## Computed band gap on the k-point mesh, volume per atom and maximum atomic spin moment of crystals of space group Pm that contain oxygen

This table gives computed band gap on the k-point mesh, volume per atom and maximum atomic spin moment for 13 crystals of space group Pm that contain oxygen. The calculations used PBE+U as implemented in VASP. Gaps under 0.1 eV are given as zero. We list the mean atomic mass for reference. It derives from the formula, not from the calculations.

| crystal | gap on the k-point mesh (eV) | volume per atom (Å³) | mean atomic mass (u) | max. spin moment of an atom (μB) |
|---|---|---|---|---|
| RbV2TlO6 | 2.4 | 16.48 | 49 | 0.00 |
| Ta3V4ReO20 | 0.0 | 16.85 | 45 | 0.99 |
| Li2NiAgO3 | 0.0 | 10.96 | 33 | 1.72 |
| Hf4Ni3PbO12 | 2.7 | 12.14 | 64 | 1.80 |
| Al3Co5O9F | 1.5 | 11.90 | 30 | 2.74 |
| Na2V3CoO10 | 1.1 | 13.59 | 26 | 2.89 |
| Cr3NiP4O16 | 0.0 | 11.34 | 25 | 2.92 |
| Na3LiMn8O16 | 0.5 | 10.48 | 28 | 3.86 |
| Mn3CoP4O16 | 0.8 | 11.99 | 25 | 3.89 |
| Li5Ti6FeO16 | 2.2 | 10.67 | 23 | 4.24 |
| VMn3P4O16 | 0.2 | 12.19 | 25 | 4.56 |
| V3MnP4O16 | 0.5 | 12.37 | 24 | 4.58 |
| Mn3SnP4O16 | 0.3 | 12.67 | 28 | 4.60 |

A larger maximum atomic spin moment usually goes with a lower mean atomic mass in this set. Compare Mn3SnP4O16 with Cr3NiP4O16. The maximum atomic spin moment is larger for Mn3SnP4O16 (4.60 μB against 2.92 μB). The mean atomic mass is higher for Mn3SnP4O16 (28 u against 25 u). The maximum atomic spin moment spans from 0.00 μB for RbV2TlO6 to 4.60 μB for Mn3SnP4O16. The mean maximum atomic spin moment is 4.30 μB over the 5 crystals that contain manganese. It is 2.16 μB over the remaining crystals.